### Computed maximum shift of a host atom, defect formation energy and gap between filled and empty levels for point defects in crystals that contain oxygen

The table that follows gathers 8 point defects in crystals that contain oxygen together with their maximum shift of a host atom, defect formation energy and gap between filled and empty levels. The values are not measured but calculated, with PBE as implemented in VASP.

| crystal | crystal structure | defect | max. shift of a host atom (Å) | defect formation energy (eV) | gap between filled and empty levels (eV) |
|---|---|---|---|---|---|
| LiTa2AgO6 | R3 | Ta vacancy (site 2 of 2), cell of 39 atoms | 1.190 | 13.021 | 0.00 |
| GeSn3O8 | Pmm2 | Sn vacancy (site 1 of 6), cell of 23 atoms | 0.433 | 10.950 | 0.00 |
| ScTaSi2O8 | I-4m2 | O vacancy (site 1 of 2), cell of 35 atoms | 0.224 | 5.475 | 1.94 |
| MgCr2O4 | I4_1/amd | Cr vacancy, cell of 27 atoms | 0.268 | 4.237 | 0.00 |
| Ta2O5 | Pbam | H interstitial, cell of 29 atoms | 0.395 | 1.123 | 0.00 |
| Ge3SnO8 | Cmmm | H interstitial, cell of 25 atoms | 0.292 | 1.099 | 0.00 |
| NaLiTa2O4 | P-3m1 | Na-on-Li antisite, −0.8% biaxial strain in the (0001) plane, cell of 32 atoms | 0.075 | 1.077 | 1.73 |
| GeSnO4 | Cmmm | Sn-on-Ge antisite, cell of 24 atoms | 0.130 | 0.000 | 0.97 |

There is a tendency, though not a strict one, for the defect formation energy to increase with the maximum shift of a host atom. A counterexample: the H interstitial in Ta2O5 (maximum shift of a host atom 0.395 Å, defect formation energy 1.123 eV) and the O vacancy in ScTaSi2O8 (maximum shift of a host atom 0.224 Å, defect formation energy 5.475 eV). The maximum shift of a host atom of the H interstitial in Ta2O5 is larger, yet its defect formation energy is lower. The highest defect formation energy in the table belongs to the Ta vacancy in LiTa2AgO6 and the lowest to the Sn-on-Ge antisite in GeSnO4.

The defects are neutral, and their energies are for atoms exchanged with the pure elements.